For 7 crystals that contain boron, the band gap and formation energy given below were calculated with rev-vdW-DF2 using Quantum ESPRESSO 7.5. Unlike the other columns, the mean atomic mass derives from the formula rather than from the calculations.

| crystal | band gap (eV) | formation energy (eV/atom) | mean atomic mass (u) |
|---|---|---|---|
| AlB5N6 (Pm) | 2.045 | -1.173 | 14 |
| AlB7N8 (Imm2) | 1.988 | -1.064 | 13 |
| AlGaB2Sb4 (Pmm2) | 0.000 | 0.639 | 76 |
| AlB3As4 (Pmm2) | 0.701 | 0.420 | 45 |
| GaBSbP (R3m) | 0.000 | 0.016 | 58 |
| B2PN (Pm) | 1.467 | -0.276 | 17 |
| AuBS2 (Pmc2_1) | 0.000 | -0.082 | 68 |

Averaged over the 3 crystals that contain nitrogen, the band gap is 1.833 eV, compared with 0.175 eV for the remaining entries. On the whole, the mean atomic mass falls as the band gap rises, though the trend admits exceptions. AlB5N6 has a larger band gap than AlB7N8 (2.045 eV against 1.988 eV), yet its mean atomic mass is higher, at 14 u against 13 u.